Calculated change in volume per atom, maximum gap near the Fermi level and distance to the site's neighbours for point defects in crystals that contain oxygen

Here we have 11 point defects in crystals that contain oxygen, and the table gives their change in volume per atom, maximum gap near the Fermi level and distance to the site's neighbours as we calculate them with PBEsol in VASP.

| crystal | crystal structure | defect | change in volume (%) | max. gap near the Fermi level (eV) | mean distance to neighbours (Å) |
|---|---|---|---|---|---|
| LiO | P-62m | Cl-doped, cell of 36 atoms | 21.21 | 2.0 | 2.31 |
| Si3GeO8 | P-4 | Sb-doped, cell of 24 atoms | 5.31 | 2.5 | 1.99 |
| BaSrTi2O6 | Amm2 | In-doped, cell of 30 atoms | 3.36 | 2.2 | 2.11 |
| K5NaSb2O8 | P2 | 12.5% N | 2.20 | 0.8 | 2.20 |
| SrTiO3 | cubic perovskite | Nb-doped, cell of 35 atoms | 1.47 | 2.0 | 1.97 |
| PbTiO3 | P4mm | 25% In | 1.42 | 0.8 | 2.56 |
| Al2SiO5 | Pnnm | Ga-doped, cell of 32 atoms | 1.12 | 4.6 | 2.00 |
| Sr2MgSO6 | Fm-3m | Li-doped, cell of 40 atoms | 0.30 | 2.6 | 2.11 |
| ZnO | rock salt | Cu-doped, cell of 32 atoms | 0.08 | 0.3 | 2.14 |
| CaZrTa2O8 | C2 | Nb-doped, cell of 24 atoms | -0.11 | 3.3 | 1.90 |
| ZrHf3O8 | P-42m | Ti-doped, cell of 24 atoms | -1.44 | 3.5 | 1.88 |

The maximum gap near the Fermi level runs from 0.3 eV for Cu-doped ZnO up to 4.6 eV for Ga-doped Al2SiO5. Distance to the site's neighbours and maximum gap near the Fermi level tend to pull in opposite directions here: a larger distance to the site's neighbours usually comes with a smaller maximum gap near the Fermi level.

Take Li-doped Sr2MgSO6 and Nb-doped SrTiO3. The distance to the site's neighbours of Li-doped Sr2MgSO6 is larger, 2.11 Å against 1.97 Å, but its maximum gap near the Fermi level, 2.6 eV, is larger than that of Nb-doped SrTiO3, 2.0 eV. The distance to the site's neighbours doesn't separate Sb-doped Si3GeO8 from Ga-doped Al2SiO5 (1.99 Å against 2.00 Å), but the maximum gap near the Fermi level does: 2.5 eV against 4.6 eV.